# Computed density, mean nearest-neighbour distance and band gap of crystals that contain bromine

This memo covers 8 crystals that contain bromine. For each, density, mean nearest-neighbour distance and band gap were calculated with HSE06, using the unnamed plane-wave code.

| crystal | structure | density (g/cm³) | mean nearest-neighbour distance (Å) | band gap (eV) |
|---|---|---|---|---|
| CoPtBr6 | R-3 | 5.9 | 2.504 | 1.9 |
| CsPbBr3 | Pnma | 4.9 | 3.126 | 3.7 |
| InBr | Cmcm | 4.8 | 2.999 | 1.7 |
| CsGeBr3 | Pnma | 4.2 | 2.904 | 3.3 |
| CsIBr2 | R-3m | 4.1 | 2.989 | 3.0 |
| CsBaBr3 | Pnma | 4.0 | 3.308 | 5.5 |
| Cs4Sn4Br5Cl7 | Pm | 3.8 | 2.917 | 3.6 |
| CsSrBr3 | Pnma | 3.8 | 3.159 | 5.5 |

The trend is positive. Crystals whose mean nearest-neighbour distance is larger usually show a larger band gap. InBr and CsGeBr3 do not fit. With 2.999 Å against 2.904 Å, InBr has the larger mean nearest-neighbour distance. Its band gap, 1.7 eV, is nonetheless smaller than that of CsGeBr3, 3.3 eV.